For 12 crystals that contain phosphorus, we calculated the volume per atom, formation energy and density with PBEsol, using VASP. The results are given below. Unlike the other columns, the mean atomic mass is derived from the formula rather than calculated.

```
crystal            volume per atom (Å³)  formation energy (eV/atom)  density (g/cm³)  mean atomic mass (u)
Ta2AsP (Cm)                      16.259                     -0.7988           11.944                116.95
Ta2Co12P7 (P-6)                  10.921                     -0.7376            9.311                 61.23
Lu4Sb3P (Pm-3m)                  25.421                     -1.1077            8.950                137.02
TaPbP2Cl (Ima2)                  22.340                     -0.3180            7.218                 97.11
Nb4P2O (P-6m2)                   15.364                     -0.9515            6.941                 64.22
Ga3In3Sb5P (Pm)                  29.957                     -0.1016            5.513                 99.45
In5As4P (I-4)                    27.654                     -0.1960            5.433                 90.48
Li2FeP2Te6 (P312)                25.150                     -0.2092            5.386                 81.57
GaInAsP (Pmc2_1)                 23.924                     -0.2616            5.040                 72.61
Y4SbP3 (Pm-3m)                   23.732                     -1.4679            4.988                 71.29
Ba4BiPS (I4mm)                   39.792                     -1.1224            4.896                117.33
Cs2HfPCl (P-6m2)                 38.428                     -0.7222            4.414                102.15
```

Where the volume per atom is larger, the density is usually lower. The trend does not hold for Ga3In3Sb5P and Y4SbP3. Although the volume per atom of Ga3In3Sb5P is larger (29.957 Å³ compared with 23.732 Å³), its density is higher, at 5.513 g/cm³ against 4.988 g/cm³. The higher density of Ga3In3Sb5P follows from its heavier atoms: the mean atomic mass is 99.45 u for Ga3In3Sb5P and 71.29 u for Y4SbP3. This outweighs its larger volume per atom. The volume per atom spans from 10.921 Å³ for Ta2Co12P7 to 39.792 Å³ for Ba4BiPS.